All values in the table are calculated results: the gap between filled and empty levels and maximum shift of a host atom of 15 point defects in crystals that contain molybdenum, obtained with rVV10 in the unnamed code.

```
crystal     crystal structure                                             defect  gap between filled and empty levels (eV)  max. shift of a host atom (Å)
MoTeSe                  P-6m2                  Mo interstitial, cell of 25 atoms                                     0.000                           1.13
WMoO6                      Pm          O vacancy (site 1 of 6), cell of 31 atoms                                     0.000                           0.46
W2Mo2TeS7                P3m1         Mo vacancy (site 1 of 2), cell of 35 atoms                                     0.344                           0.35
WMo3Te4Se4               P3m1         Te vacancy (site 3 of 4), cell of 35 atoms                                     0.089                           0.24
W2Mo2TeSe7                 Cm  Mo-on-Se antisite (site 1 of 7), cell of 24 atoms                                     0.000                           0.18
W3MoTeSe7                  Cm         Se vacancy (site 5 of 7), cell of 23 atoms                                     0.458                           0.13
Mo2Te2SeS                  Cm          S vacancy (site 2 of 2), cell of 23 atoms                                     0.145                           0.12
MoSe2                     R3m         Se vacancy (site 1 of 2), cell of 35 atoms                                     0.476                           0.10
Mo4Te5Se3                  Cm         Te vacancy (site 3 of 5), cell of 23 atoms                                     0.124                           0.10
MoTe2                P6_3/mmc                       Mo vacancy, cell of 23 atoms                                     0.000                           0.08
W2Mo2Se3S5               P3m1          S vacancy (site 4 of 5), cell of 35 atoms                                     0.225                           0.05
WMo3S8                   Imm2          S vacancy (site 4 of 4), cell of 23 atoms                                     0.367                           0.05
Mo2Te3Se                 P3m1  Se-on-Te antisite (site 1 of 3), cell of 24 atoms                                     0.515                           0.04
WMoSe2S2                 P3m1         Se vacancy (site 3 of 4), cell of 35 atoms                                     0.366                           0.04
W3MoS8                  P-6m2   Mo-on-W antisite (site 2 of 2), cell of 36 atoms                                     0.830                           0.01
```

Most of the time, the crystals whose gap between filled and empty levels is larger are the ones whose maximum shift of a host atom is smaller. One case that goes against this is the Mo vacancy in W2Mo2TeS7 compared with the Mo vacancy in MoTe2. With a gap between filled and empty levels of 0.344 eV against 0.000 eV, the Mo vacancy in W2Mo2TeS7 has the larger gap between filled and empty levels, but its maximum shift of a host atom of 0.35 Å is larger than the 0.08 Å of the Mo vacancy in MoTe2. The Se vacancy in W3MoTeSe7 and the S vacancy in W2Mo2Se3S5 also break the pattern: the Se vacancy in W3MoTeSe7 has the larger gap between filled and empty levels (0.458 eV against 0.225 eV), yet its maximum shift of a host atom of 0.13 Å is larger than the 0.05 Å of the S vacancy in W2Mo2Se3S5.